# Tabulated minimum direct gap and effective electron mass for crystals that contain oxygen

For 6 crystals that contain oxygen, the minimum direct gap and effective electron mass were computed with FLEUR using LDA (VWN). The values are collected in the table below. The structures used here are those obtained from a preceding relaxation with HSE06. Only the mean atomic mass is independent of the calculations. It is obtained from the formula of each crystal.

| crystal | structure | mean atomic mass (u) | minimum direct gap (eV) | electron mass (mₑ) |
|---|---|---|---|---|
| Bi2SeO2 | I4/mmm | 105.79 | 1.361 | 0.162 |
| SrSnO3 | cubic perovskite | 50.87 | 2.132 | 0.198 |
| TaAgO3 | cubic perovskite | 67.36 | 2.141 | 0.322 |
| KTaO3 | cubic perovskite | 53.61 | 2.687 | 0.383 |
| CaSiO3 | cubic perovskite | 23.23 | 4.981 | 0.395 |
| BeO | P4_2/mnm | 12.51 | 7.241 | 0.609 |

Of the crystals listed, BeO has the largest effective electron mass, at 0.609 mₑ, and Bi2SeO2 the smallest, at 0.162 mₑ. Each crystal occupies the same place in the sequence by minimum direct gap as in the sequence by effective electron mass.